# Computed values: lattice parameter a, transverse speed of sound and density of crystals with the Heusler structure

Calculations with PET-OMat-S in UPET gave the lattice parameter a, transverse speed of sound and density of 12 crystals with the Heusler structure. These values are collected in the table.

```
crystal  a (Å)  transverse speed of sound (km/s)  density (g/cm³)
Li2TlPb  7.051                             1.346              8.1
NbAlRu2  6.197                             3.552              9.0
Ta2VOs   6.338                             2.440             15.7
AlFe2Si  5.604                             4.246              6.3
TiMn2Mo  5.947                             3.538              8.0
Mn2FeCo  5.646                             3.410              8.3
LiIn2Pt  6.610                             1.737              9.9
V2WMo    6.155                             2.171             10.9
Ti2CrPt  6.179                             2.781              9.7
MnFeRh2  6.064                             2.964              9.4
TiCo2Mo  5.996                             2.197              8.1
CrCo2Si  5.638                             3.331              7.3
```

Crystals with a larger lattice parameter a mostly have a higher density as well. Li2TlPb and V2WMo break the tendency. With 7.051 Å, the lattice parameter a of Li2TlPb is larger than the 6.155 Å of V2WMo. Its density, 8.1 g/cm³, is lower than the 10.9 g/cm³ of V2WMo. The density is highest for Ta2VOs and lowest for AlFe2Si. The values are 15.7 g/cm³ and 6.3 g/cm³.